**The density of states near the Fermi level and mean nearest-neighbour distance of crystals of space group P3m1 that contain iodine from calculation**

Each row of the table is one of 8 crystals of space group P3m1 that contain iodine. The columns give the density of states near the Fermi level and mean nearest-neighbour distance. All entries were obtained with PBE+D3(BJ) in GPAW 26.7.0.

\begin{tabular}{lrr}
\hline
crystal & DOS within 0.2 eV of the Fermi level (states/eV per atom) & mean nearest-neighbour distance (Å) \\
\hline
Hg2PI & 0.062 & 2.621 \\
Al2GePbI2 & 0.290 & 2.829 \\
PtPI & 0.427 & 2.554 \\
RhAsI & 0.477 & 2.556 \\
Cu2PI & 0.637 & 2.308 \\
NbAsI & 0.802 & 2.677 \\
NbSbI & 0.844 & 2.810 \\
NbPI & 1.047 & 2.608 \\
\hline
\end{tabular}

- The mean nearest-neighbour distance ranges from 2.308 Å for Cu2PI to 2.829 Å for Al2GePbI2.
- The mean nearest-neighbour distances and the densities of states near the Fermi level of these crystals appear unrelated.
- Down the group, the mean nearest-neighbour distance rises steadily: NbPI 2.608 Å, NbAsI 2.677 Å, NbSbI 2.810 Å.
- Compare Al2GePbI2 with NbSbI. Their mean nearest-neighbour distances nearly match, 2.829 Å against 2.810 Å. Their densities of states near the Fermi level, 0.290 states/eV per atom and 0.844 states/eV per atom, are clearly apart.